The following table covers 10 nitrogen vacancies in crystals that contain nitrogen. It shows their calculated outward shift of the neighbours and defect formation energy, obtained with MACE-MPA-0 in MACE.

| crystal | crystal structure | defect | mean outward shift of neighbours (Å) | defect formation energy (eV) |
|---|---|---|---|---|
| YSc5N6 | P-3m1 | N vacancy (site 3 of 3), cell of 35 atoms | 0.14 | 3.06 |
| Sc3AlN | Pm-3m | N vacancy, cell of 39 atoms | 0.05 | 4.63 |
| Ga6AsN5 | P3m1 | N vacancy (site 2 of 5), cell of 35 atoms | -0.22 | 1.85 |
| MgGeN2 | R3m | N vacancy (next to 3 Ge and 1 Mg), cell of 27 atoms | -0.07 | 1.94 |
| TaWMo2N4 | P3m1 | N vacancy (next to 1 Mo and 3 W), cell of 31 atoms | -0.33 | 1.09 |
| Si3Ge2SnN8 | C2 | N vacancy (site 3 of 4), cell of 27 atoms | -0.11 | 1.55 |
| Ta2N | P-31m | N vacancy (site 1 of 2), cell of 26 atoms | 0.00 | 0.52 |
| Zr2Ti2CN3 | R3m | N vacancy (next to 6 Ti), cell of 31 atoms | 0.09 | 2.72 |
| TiTaN2 | P-3m1 | N vacancy, cell of 35 atoms | 0.01 | 2.97 |
| Y2Sc3N5 | C2/m | N vacancy (site 3 of 3), cell of 29 atoms | 0.13 | 2.84 |

The highest defect formation energy in this set belongs to the N vacancy in Sc3AlN, and the lowest defect formation energy belongs to the N vacancy in Ta2N. Their values are 4.63 eV and 0.52 eV. On the whole, a larger outward shift of the neighbours goes with a higher defect formation energy in this table. A few crystals may not follow this. Not every pair fits. Compare the N vacancy in Ta2N (outward shift of the neighbours 0.00 Å, defect formation energy 0.52 eV) with the N vacancy in Ga6AsN5 (outward shift of the neighbours -0.22 Å, defect formation energy 1.85 eV). The outward shift of the neighbours is larger for the N vacancy in Ta2N, and yet the defect formation energy is lower. It helps to look at a subset. Among the crystals, 3 contain scandium. Their mean defect formation energy is 3.51 eV, against 1.81 eV for the remaining ones. Two points apply to the defects. They are neutral, and their energies are for exchange of atoms with the pure elements.